## Computed gap between filled and empty levels, change in volume per atom, distance to the site's neighbours and maximum atomic spin moment for a set of nitrogen-doped crystals

This table contains calculated gap between filled and empty levels, change in volume per atom, distance to the site's neighbours and maximum atomic spin moment for 16 nitrogen-doped crystals. Method: PBE. Code: VASP 6.6.1.

<table>
<tr><th>crystal</th><th>crystal structure</th><th>defect</th><th>gap between filled and empty levels (eV)</th><th>change in volume (%)</th><th>mean distance to neighbours (Å)</th><th>max. spin moment of an atom (μB)</th></tr>
<tr><td>LiO</td><td>P6_3/mmc</td><td>N-doped, cell of 32 atoms</td><td>0.00</td><td>0.966</td><td>1.432</td><td>0.426</td></tr>
<tr><td>V2O5</td><td>Pnma</td><td>N-doped, cell of 28 atoms</td><td>0.60</td><td>−4.051</td><td>1.673</td><td>0.465</td></tr>
<tr><td>SrCu2O2</td><td>I4_1/amd</td><td>N-doped, cell of 30 atoms</td><td>0.02</td><td>0.372</td><td>1.811</td><td>0.252</td></tr>
<tr><td>Al2Ga2GeO8</td><td>C2/m</td><td>N-doped, cell of 26 atoms</td><td>1.10</td><td>0.937</td><td>1.846</td><td>0.553</td></tr>
<tr><td>Al2CuAgO4</td><td>P-6m2</td><td>N-doped, cell of 32 atoms</td><td>0.00</td><td>0.409</td><td>1.904</td><td>0.232</td></tr>
<tr><td>AlGaIn2O6</td><td>P-6m2</td><td>N-doped, cell of 30 atoms</td><td>1.22</td><td>0.606</td><td>1.957</td><td>0.550</td></tr>
<tr><td>ZnO</td><td>wurtzite</td><td>N-doped, cell of 36 atoms</td><td>0.00</td><td>−0.058</td><td>1.959</td><td>0.268</td></tr>
<tr><td>Ta2O5</td><td>Cmmm</td><td>N-doped, cell of 28 atoms</td><td>0.63</td><td>0.066</td><td>2.000</td><td>0.505</td></tr>
<tr><td>KTaO3</td><td>P4/mmm</td><td>N-doped, −1% biaxial strain in the (001) plane, cell of 30 atoms</td><td>0.28</td><td>0.192</td><td>2.009</td><td>0.448</td></tr>
<tr><td>MgZnO2</td><td>P-4m2</td><td>N-doped, cell of 32 atoms</td><td>0.25</td><td>0.579</td><td>2.023</td><td>0.478</td></tr>
<tr><td>GeSnO4</td><td>Cmmm</td><td>N-doped, cell of 24 atoms</td><td>0.69</td><td>0.919</td><td>2.033</td><td>0.551</td></tr>
<tr><td>ScTa2AlO8</td><td>Imm2</td><td>N-doped, cell of 36 atoms</td><td>0.55</td><td>0.533</td><td>2.062</td><td>0.443</td></tr>
<tr><td>ZrTi3O8</td><td>P2/m</td><td>N-doped, cell of 24 atoms</td><td>0.23</td><td>1.196</td><td>2.098</td><td>0.482</td></tr>
<tr><td>SnO2</td><td>P4_2/mnm</td><td>N-doped, cell of 24 atoms</td><td>0.72</td><td>0.991</td><td>2.132</td><td>0.587</td></tr>
<tr><td>GaInCdO4</td><td>Imma</td><td>N-doped, cell of 28 atoms</td><td>0.00</td><td>0.378</td><td>2.140</td><td>0.400</td></tr>
<tr><td>Li5CuSO2</td><td>P4/mmm</td><td>N-doped, cell of 36 atoms</td><td>0.00</td><td>−3.073</td><td>2.504</td><td>0.475</td></tr>
</table>

For the 3 members that contain copper, the mean gap between filled and empty levels is 0.01 eV. For all other members it is 0.48 eV. The table shows a broad positive relation between gap between filled and empty levels and maximum atomic spin moment: a larger gap between filled and empty levels usually accompanies a larger maximum atomic spin moment. An exception is N-doped V2O5: its gap between filled and empty levels is larger than that of N-doped ZrTi3O8 (0.60 eV against 0.23 eV), yet its maximum atomic spin moment is smaller (0.465 μB against 0.482 μB).